The band gap, electron affinity and ionisation energy of sheets that contain tin from calculation

Collected below are the band gap, electron affinity and ionisation energy of 7 sheets that contain tin, obtained from HSEsol calculations carried out with VASP 6.6.1. Relaxation of the crystal structures had been carried out with rev-vdW-DF2 before the present calculations.

```
crystal             form  band gap (eV)  electron affinity (eV)  ionisation energy (eV)
SnSe            3 layers          1.148                     3.6                   4.742
ZrSnS4      single layer          1.013                     6.2                   7.224
GeSnSb4Te8      2 layers          0.562                     4.3                   4.820
SnSb2Te4        2 layers          0.522                     4.4                   4.959
PtSnSe4     single layer          1.481                     4.6                   6.107
SnTe            3 layers          0.152                     4.2                   4.351
NiSnBr6         2 layers          2.713                     5.0                   7.741
```

The table shows a general tendency for the band gap to rise with the ionisation energy, even if individual crystals depart from it. A comparison of SnSb2Te4 with SnSe runs the other way. With 4.959 eV against 4.742 eV, the ionisation energy of SnSb2Te4 is higher, while its band gap, 0.522 eV against 1.148 eV, is smaller. Splitting the table, one finds a mean band gap of 0.412 eV among the 3 crystals that contain tellurium and of 1.589 eV among the others. No crystal in the table exceeds NiSnBr6 in band gap (2.713 eV), and none falls below SnTe (0.152 eV).